## Results for crystals of space group F-43m: Young's modulus, bulk modulus and Debye temperature

You'll find 9 crystals of space group F-43m listed below together with their Young's modulus, bulk modulus and Debye temperature, each calculated with PET-OMAD-S using UPET 0.3.1.

\begin{tabular}{lrrr}
\hline
crystal & Young's modulus (GPa) & bulk modulus (GPa) & elastic Debye temperature (K) \\
\hline
CaZrIr4 & 234 & 225.1 & 318 \\
ZrSi4GeN8 & 307 & 261.8 & 774 \\
NbWMo2 & 231 & 241.8 & 353 \\
GaInSb2 & 57 & 43.5 & 209 \\
MgIn4CdSe8 & 31 & 56.4 & 158 \\
MgIn4CdTe8 & 32 & 42.4 & 148 \\
TaRuWMo & 269 & 267.8 & 347 \\
MgIn4CdS8 & 60 & 68.2 & 264 \\
WTeS & 64 & 67.1 & 198 \\
\hline
\end{tabular}

- There is a general tendency for the Debye temperature to be higher where the bulk modulus is higher.
- The trend breaks down for MgIn4CdSe8 and GaInSb2. Although MgIn4CdSe8 has the higher bulk modulus of the two (56.4 GPa and 43.5 GPa), its Debye temperature is lower than that of GaInSb2 (158 K and 209 K).
- TaRuWMo has the highest bulk modulus in the table, at 267.8 GPa, and MgIn4CdTe8 the lowest, at 42.4 GPa.
- Replacing one element by the next one down its group lowers the bulk modulus at each step: MgIn4CdS8 68.2 GPa, MgIn4CdSe8 56.4 GPa, MgIn4CdTe8 42.4 GPa.